# Calculated lattice parameter a and density of crystals of space group P3m1 that contain nickel

Listed are 9 crystals of space group P3m1 that contain nickel with their lattice parameter a and density, as calculated with PET-MAD-S 1.6 in UPET 0.3.1.

| crystal | a (Å) | density (g/cm³) |
|---|---|---|
| Co2NiSiGe | 3.779 | 7.6 |
| Zr3CoNi2Si3 | 3.954 | 5.9 |
| Al2GaNi2 | 4.014 | 5.9 |
| Ni2BrN | 3.246 | 6.1 |
| Ta3NbNi8 | 4.756 | 12.1 |
| In3NiAg | 4.554 | 8.6 |
| In6Ni3Ag | 4.463 | 8.7 |
| NiAuPdSn | 4.040 | 11.0 |
| TiCoNiSi6 | 3.701 | 4.4 |

A higher density tends to go with a larger lattice parameter a. The tendency does not hold for Co2NiSiGe and Al2GaNi2: the density of Co2NiSiGe is higher (7.6 g/cm³ against 5.9 g/cm³), while its lattice parameter a is smaller (3.779 Å against 4.014 Å).